Below are change in volume per atom, distance to the site's neighbours, substitution energy and maximum gap near the Fermi level of 8 bismuth-doped crystals. All values come from rVV10 calculations in the unnamed code.

```
crystal	crystal structure	defect	change in volume (%)	mean distance to neighbours (Å)	substitution energy (eV)	max. gap near the Fermi level (eV)
GaS	P6_3/mmc	Bi-doped, cell of 32 atoms	3.9	2.78	2.8	0.64
SiS2	P2_1/c	Bi-doped, cell of 36 atoms	3.8	2.64	2.6	2.12
WMo3S8	P-6m2	Bi-doped, cell of 36 atoms	2.3	2.95	3.0	0.29
GeSe	Pnma	Bi-doped, cell of 32 atoms	1.0	2.88	1.7	0.51
Ge7SnSe8	Cm	Bi-doped, cell of 32 atoms	1.0	2.87	1.8	0.51
Ge2Sb4Te7Se	Cm	Bi-doped, cell of 28 atoms	0.6	3.16	-0.2	0.30
WMo3Te4Se4	P3m1	Bi-doped, cell of 36 atoms	-0.1	2.92	1.3	0.36
PbO	P6_3mc	Bi-doped, cell of 32 atoms	-0.5	2.25	0.9	1.34
```

Crystals with a larger maximum gap near the Fermi level mostly have a smaller distance to the site's neighbours. The trend does not hold for Bi-doped SiS2 and Bi-doped PbO. With 2.12 eV against 1.34 eV, the maximum gap near the Fermi level of Bi-doped SiS2 is larger, while its distance to the site's neighbours, 2.64 Å against 2.25 Å, is larger. Of the crystals listed, Bi-doped SiS2 has the largest maximum gap near the Fermi level (2.12 eV) and Bi-doped WMo3S8 the smallest maximum gap near the Fermi level (0.29 eV). Of the crystals listed, 4 contain selenium. Their mean maximum gap near the Fermi level is 0.42 eV, compared with 1.10 eV for the others. Energies are given for neutral defects, referenced to the pure elements as the source and sink of atoms.